Crystals of space group P4mm that contain silicon: lattice parameter a, formation energy and density

We calculated the lattice parameter a, formation energy and density of 12 crystals of space group P4mm that contain silicon with r2SCAN, using the unnamed code, and the results are listed below. Unlike the other columns, the mean atomic mass is taken from the formula and not from the calculations.

| crystal | a (Å) | formation energy (eV/atom) | density (g/cm³) | mean atomic mass (u) |
|---|---|---|---|---|
| TiPtRu3Si5 | 2.9116 | -0.5150 | 8.645 | 68.7 |
| PtIrRu3Si5 | 2.9251 | -0.4511 | 10.652 | 83.1 |
| NiPtRu3Si5 | 2.9277 | -0.4435 | 9.290 | 69.7 |
| PdPtRu3Si5 | 2.9408 | -0.4324 | 9.455 | 74.5 |
| VPtRu3Si5 | 2.9474 | -0.4454 | 8.973 | 69.0 |
| Ti3SiCN3 | 2.9817 | -1.2294 | 5.050 | 28.2 |
| Nb2Si2CN | 3.1555 | -0.2935 | 6.424 | 44.7 |
| TaVSi2As2 | 3.4461 | -0.4977 | 7.985 | 73.0 |
| Ti2V2SiGe | 3.5480 | -0.6804 | 5.633 | 49.7 |
| Hf2Si2PI | 3.5689 | -0.6759 | 7.859 | 95.2 |
| Zr2V2SiGe | 3.6963 | -0.7864 | 6.429 | 64.2 |
| Zr2Ti2SiGe | 3.8460 | -0.4760 | 5.767 | 63.1 |

The largest lattice parameter a in the table belongs to Zr2Ti2SiGe (3.8460 Å). The smallest lattice parameter a belongs to TiPtRu3Si5 (2.9116 Å). If you compare pairs of crystals, the one with the higher density mostly has the smaller lattice parameter a. The tendency does not hold for Hf2Si2PI and Ti3SiCN3. The density of Hf2Si2PI is 7.859 g/cm³ and that of Ti3SiCN3 is 5.050 g/cm³, but the lattice parameter a of Hf2Si2PI (3.5689 Å) is larger than that of Ti3SiCN3 (2.9817 Å). Taking only the 3 crystals that contain germanium, the mean lattice parameter a comes to 3.6968 Å. The rest of the table gives 3.0894 Å.